### Calculated maximum shift of a host atom, outward shift of the neighbours and defect formation energy for point defects in crystals that contain antimony

The table below lists the maximum shift of a host atom, outward shift of the neighbours and defect formation energy of 7 point defects in crystals that contain antimony, all calculated with SevenNet-l3i5+D3(BJ) in SevenNet 0.13.0.

```
crystal     crystal structure                                                       defect  max. shift of a host atom (Å)  mean outward shift of neighbours (Å)  defect formation energy (eV)
Sb2Te2Se                  P-1                   Te vacancy (site 1 of 3), cell of 29 atoms                            0.2                                 -0.06                           1.1
BiSbTe2Se                  Cm  Te-on-Bi antisite (next to 1 Se and 5 Te), cell of 30 atoms                            0.1                                 -0.03                           0.6
ScSnSbTe4                   –                   Sn-on-Sb antisite, sheet, cell of 28 atoms                            0.1                                  0.02                          -0.4
AlGaIn2Sb4                 Cm                                 Al vacancy, cell of 31 atoms                            0.4                                 -0.31                           1.0
Sb6Te5Se4                  Cm            Sb-on-Te antisite (site 4 of 5), cell of 30 atoms                            0.1                                 -0.08                           0.4
SbSeI                    Pnma                           Se-on-I antisite, cell of 36 atoms                            0.3                                 -0.31                           1.0
BiSbTe2                  P3m1                   Bi vacancy (site 1 of 3), cell of 35 atoms                            0.2                                 -0.08                           1.2
```

As a rule, though not in every case, the crystals with a larger maximum shift of a host atom are those with a smaller outward shift of the neighbours. A counterexample is the Te vacancy in Sb2Te2Se, whose maximum shift of a host atom (0.2 Å) is larger than that of the Sb-on-Te antisite in Sb6Te5Se4 (0.1 Å) but whose outward shift of the neighbours (-0.06 Å) is larger than the value for the Sb-on-Te antisite in Sb6Te5Se4 (-0.08 Å).

Defect energies are given for neutral defects, with the pure elements as the source and sink of atoms.